Films with (010) faces: mean nearest-neighbour distance and surface energy

For 14 films with (010) faces, the mean nearest-neighbour distance and surface energy given below were calculated with PET-OMAD-S, using UPET.

```
crystal         crystal structure    film  mean nearest-neighbour distance (Å)  surface energy (J/m²)
WMo(010)                     Cmmm  13.4 Å                               2.6746                    3.2
NbPt2(010)                   Immm   5.9 Å                               2.7338                    2.8
TiMo4(010)                   Fmmm   4.5 Å                               2.5629                    2.6
CoNiGe2(010)               Pmc2_1   5.9 Å                               2.2841                    2.1
ZrTiC2(010)                  Pmmn   4.5 Å                               2.1228                    1.8
TiGe2(010)                   Fddd  10.8 Å                               2.5931                    1.6
Ge2N2O(010)                Cmc2_1   5.8 Å                               1.7585                    1.6
PdSi(010)                    Pnma   6.9 Å                               2.3865                    1.5
YSc4N5(010)                  Immm   4.6 Å                               2.1367                    1.2
SnPb5Se6(010)                C2/m   6.4 Å                               2.9118                    0.6
ZnCd2SeS2(010)               Imm2  12.2 Å                               2.3930                    0.4
ZnCd2Te2S(010)                 Cm   8.8 Å                               2.4679                    0.3
VTlO3(010)                   Pbcm   5.5 Å                               1.8526                    0.2
Cs2Te(010)                   Pnma   8.6 Å                               3.5869                    0.2
```

The mean nearest-neighbour distance ranges from 1.7585 Å for Ge2N2O(010) to 3.5869 Å for Cs2Te(010). The mean nearest-neighbour distance does not vary in any consistent way with the surface energy among these crystals.